Table of films that contain oxygen with band gap, electron affinity and ionisation energy

We calculate band gap, electron affinity and ionisation energy for 10 films that contain oxygen with PW91, running SIESTA 5.4.2, and list the results below. We take structures that were relaxed beforehand with PBEsol, not with the method of these calculations.

<table>
<tr><th>crystal</th><th>crystal structure</th><th>film</th><th>band gap (eV)</th><th>electron affinity (eV)</th><th>ionisation energy (eV)</th></tr>
<tr><td>LiAlO2(001)</td><td>P4_12_12</td><td>9.4 Å</td><td>3.90</td><td>2.5</td><td>6.405</td></tr>
<tr><td>LaYO3(11-20)</td><td>P3m1</td><td>5.7 Å</td><td>3.04</td><td>0.6</td><td>3.642</td></tr>
<tr><td>Ba2YNbO6(110)</td><td>Fm-3m</td><td>8.9 Å</td><td>2.44</td><td>2.6</td><td>5.048</td></tr>
<tr><td>SiGeO4(001)</td><td>P2_1/c</td><td>9.4 Å</td><td>2.39</td><td>4.7</td><td>7.112</td></tr>
<tr><td>In2Si2O7(110)</td><td>C2/m</td><td>10.4 Å</td><td>2.26</td><td>5.0</td><td>7.258</td></tr>
<tr><td>Ta2O5(010)</td><td>Cmmm</td><td>6.5 Å</td><td>1.82</td><td>3.6</td><td>5.370</td></tr>
<tr><td>HfSnO4(100)</td><td>Cmmm</td><td>6.8 Å</td><td>1.77</td><td>5.9</td><td>7.660</td></tr>
<tr><td>V2O5(010)</td><td>Pmmn</td><td>11.6 Å</td><td>1.21</td><td>5.2</td><td>6.425</td></tr>
<tr><td>VSnO4(100)</td><td>Cmmm</td><td>6.5 Å</td><td>0.49</td><td>6.1</td><td>6.637</td></tr>
<tr><td>RhAgO2(10-10)</td><td>P6_3/mmc</td><td>5.3 Å</td><td>0.26</td><td>4.5</td><td>4.747</td></tr>
</table>

The band gap spans from 0.26 eV for RhAgO2(10-10) to 3.90 eV for LiAlO2(001). The table shows the electron affinity mostly running against the band gap: larger band gap, smaller electron affinity. HfSnO4(100) and RhAgO2(10-10) do not fit the tendency. With the larger band gap (1.77 eV against 0.26 eV), HfSnO4(100) still has the larger electron affinity (5.9 eV against 4.5 eV).